# Table of Poisson's ratio and elastic constant C33 for crystals of space group P3m1

Using UPET with PET-OMat-S, Poisson's ratio and elastic constant C33 were calculated for 8 crystals of space group P3m1. The table gives the results. The column for mean atomic mass is taken from the formula of each crystal.

| crystal | Poisson's ratio | mean atomic mass (u) | C33 (GPa) |
|---|---|---|---|
| AlIn5Sb3As3 | 0.292 | 99 | 83 |
| HgPbTeSe | 0.451 | 154 | 37 |
| VInSnC | 0.392 | 74 | 141 |
| HfTi2CN2 | 0.234 | 52 | 452 |
| GeSn | 0.254 | 96 | 91 |
| SiSnC2 | 0.203 | 43 | 381 |
| Zr3Hf2NbN6 | 0.261 | 67 | 482 |
| TiCrWN3 | 0.348 | 54 | 364 |

Sorting by mean atomic mass puts the crystals roughly, but not strictly, in order of falling elastic constant C33. Compare Zr3Hf2NbN6 with SiSnC2. The mean atomic mass of Zr3Hf2NbN6 is 67 u, that of SiSnC2 43 u, and yet the elastic constant C33 of Zr3Hf2NbN6 (482 GPa) is higher than that of SiSnC2 (381 GPa). The elastic constant C33 ranges from 37 GPa for HgPbTeSe to 482 GPa for Zr3Hf2NbN6.